Crystals that contain phosphorus: mean nearest-neighbour distance, maximum zone-centre phonon frequency without LO shift and effective hole mass

For 16 crystals that contain phosphorus, the table gives the mean nearest-neighbour distance, maximum zone-centre phonon frequency without LO shift and effective hole mass that the unnamed code yields at the r2SCAN+D3(BJ) level.

```
crystal	structure	mean nearest-neighbour distance (Å)	max. phonon at Γ, no LO shift (cm⁻¹)	hole mass (mₑ)
In4AsP3	Cm	2.55	336	0.141
ZnGeP2	I-42d	2.33	402	0.212
Ga2InP3	I-4m2	2.39	370	0.218
AlBPN	P-6m2	1.82	1036	0.236
AlGa2In3P6	P31m	2.40	422	0.291
Al3AsP2	P3m1	2.37	450	0.337
Al3Ga2InP6	P31m	2.37	433	0.340
Al2AsP	R3m	2.39	455	0.341
Al4AsP3	Cm	2.37	442	0.342
PTeI	P3m1	2.78	313	0.425
As3PS6	Pm	2.24	452	0.564
GaPSe2S2	C2	2.15	536	0.677
CuAu2PS4	I-4	2.21	453	0.698
CuAg2PS4	I-4	2.21	490	0.872
ScPSe2S2	C2	2.17	571	1.226
MgP2O6	C2/m	1.58	1279	2.031
```

Crystals with a larger mean nearest-neighbour distance mostly have a lower maximum zone-centre phonon frequency without LO shift. Al2AsP and ZnGeP2 run against this tendency: Al2AsP has the larger mean nearest-neighbour distance of the two (2.39 Å against 2.33 Å), yet its maximum zone-centre phonon frequency without LO shift, 455 cm⁻¹, is higher than that of ZnGeP2, 402 cm⁻¹. Of all entries, MgP2O6 has the highest maximum zone-centre phonon frequency without LO shift, at 1279 cm⁻¹, and PTeI has the lowest, at 313 cm⁻¹.